# Net spin moments per atom of crystals that contain niobium: calculated values

Listed below are 19 crystals that contain niobium together with their net spin moments per atom. These quantities were computed with PBEsol, and the calculations were run in GPAW. The calculations rest on crystal structures obtained beforehand by relaxation with PBE. The column for mean atomic mass is derived from the composition of each crystal rather than from the calculations.

| crystal | structure | mean atomic mass (u) | net moment per atom (μB) |
|---|---|---|---|
| TiNb3Co4 | P4/mmm | 70.3 | 0.76 |
| NbFe2 | P6_3/mmc | 68.2 | 0.70 |
| Nb3Mn3Al2 | R3m | 62.2 | 0.50 |
| NbFePb2O6 | Amm2 | 65.9 | 0.43 |
| Ba2NbFeO6 | Amm2 | 51.9 | 0.43 |
| Ti2Nb2Co5Ni | P4/mmm | 63.5 | 0.39 |
| NbV2MoO8 | Pmmm | 34.9 | 0.31 |
| NbVTe5 | Amm2 | 111.7 | 0.29 |
| Nb3VO8 | Cmmm | 38.1 | 0.26 |
| TaNb2VO8 | Cmmm | 45.5 | 0.25 |
| Nb3VO8 | P2/m | 38.1 | 0.20 |
| Ti2NbVO8 | Immm | 30.6 | 0.17 |
| Ta3NbCo8 | R3m | 92.3 | 0.14 |
| Ba2NbRuO6 | P4/mmm | 56.5 | 0.11 |
| Ti2NbVSe8 | Pmmm | 72.6 | 0.10 |
| Ba2NbRuO6 | Fm-3m | 56.5 | 0.09 |
| TiNbPb2O6 | P4/mmm | 65.1 | 0.00 |
| TiNb2Co9 | Cmmm | 63.7 | 0.00 |
| NbCrMo4N6 | P3m1 | 51.1 | 0.00 |

No evident connection between the mean atomic mass and the net spin moment per atom can be discerned in these data.